**Crystals that contain cadmium: calculated density of states near the Fermi level and maximum atomic spin moment**

Here we compare 9 crystals that contain cadmium in terms of their density of states near the Fermi level and maximum atomic spin moment. The values were computed with r2SCAN, using the unnamed plane-wave code. Before these calculations, all structures were relaxed with PBEsol. These results say nothing about whether the crystals can all be made. Some of them exist only on paper.

```
crystal      structure  DOS within 0.2 eV of the Fermi level (states/eV per atom)  max. spin moment of an atom (μB)
SmCdPd           P-62m                                                       1.85                             5.651
NdCdPd           P-62m                                                       1.31                             3.397
GdCd         CsCl type                                                       0.57                             7.363
CdCoPb2O4       P4/mmm                                                       0.54                             1.942
Cd2Co3Ni3N2      P-4m2                                                       0.47                             1.392
Cd2Co3Ni3N2       Pmmm                                                       0.46                             1.355
Cd2Co3Ni3N2       P4mm                                                       0.45                             1.300
Cd2MoSiO6        Fm-3m                                                       0.30                             0.967
SrCdRuO4          I4mm                                                       0.22                             1.031
```

The maximum atomic spin moment spans a range from 0.967 μB for Cd2MoSiO6 to 7.363 μB for GdCd. As a rule, crystals with a higher density of states near the Fermi level also tend to have a larger maximum atomic spin moment, though the tendency is not strict. A counterexample is provided by SmCdPd and GdCd. With a density of states near the Fermi level of 1.85 states/eV per atom, SmCdPd lies above GdCd at 0.57 states/eV per atom, but its maximum atomic spin moment, at 5.651 μB, is smaller than the 7.363 μB found for GdCd. If we separate out the 4 crystals that contain cobalt, their mean maximum atomic spin moment comes to 1.497 μB, while the rest average 3.682 μB.